Crystals that contain cadmium and their calculated formation energy, volume per atom and effective electron mass

Calculations with rSCAN in VASP supply the formation energy, volume per atom and effective electron mass of the 18 crystals that contain cadmium shown below.

| crystal | structure | formation energy (eV/atom) | volume per atom (Å³) | electron mass (mₑ) |
|---|---|---|---|---|
| CdPt3O6 | Cmmm | −0.8653 | 11.793 | 2.604 |
| ZnCd2F6 | P-3m1 | −2.4880 | 12.161 | 0.404 |
| Cd2HgF6 | P-3m1 | −2.2197 | 13.468 | 0.419 |
| Ba4CdO5 | I4/m | −2.4320 | 19.433 | 0.422 |
| Mg2ZnCdSeS3 | Amm2 | −1.2010 | 23.243 | 0.221 |
| ZnCdSeS | P3m1 | −0.8062 | 24.053 | 0.136 |
| Mg2Cd2SeS3 | Amm2 | −1.1898 | 24.750 | 0.214 |
| CdSnP2 | P-4m2 | −0.1456 | 25.432 | 0.044 |
| BeCd2Te2S | I-4m2 | −0.5571 | 27.461 | 0.162 |
| ZnCd4Se5 | I-4m2 | −0.7542 | 27.539 | 0.096 |
| Cd5Se4S | R3m | −0.7491 | 28.188 | 0.099 |
| MgCd4Se5 | I-4m2 | −0.8891 | 28.300 | 0.122 |
| Cd4HgSe5 | I-4m2 | −0.6441 | 29.041 | 0.061 |
| CdPbS2 | P3m1 | −0.5894 | 29.910 | 0.422 |
| MgCd2Te2S | I-4m2 | −0.7706 | 31.174 | 0.158 |
| CdTe2 | Pa-3 | −0.2990 | 31.534 | 0.292 |
| CdPbSe2 | P3m1 | −0.5703 | 33.786 | 0.366 |
| CdPbTe2 | P3m1 | −0.3951 | 41.040 | 0.326 |

The volume per atom generally increases with the formation energy. Where the formation energy is higher, the volume per atom is for the most part larger too. The tendency does not hold for CdSnP2 and MgCd2Te2S. With a formation energy of −0.1456 eV/atom, CdSnP2 lies above MgCd2Te2S at −0.7706 eV/atom, yet the volume per atom of CdSnP2 is smaller, with 25.432 Å³ against 31.174 Å³. A steady rise in the formation energy is seen as one element moves down its group: CdPbS2 −0.5894 eV/atom, CdPbSe2 −0.5703 eV/atom, CdPbTe2 −0.3951 eV/atom.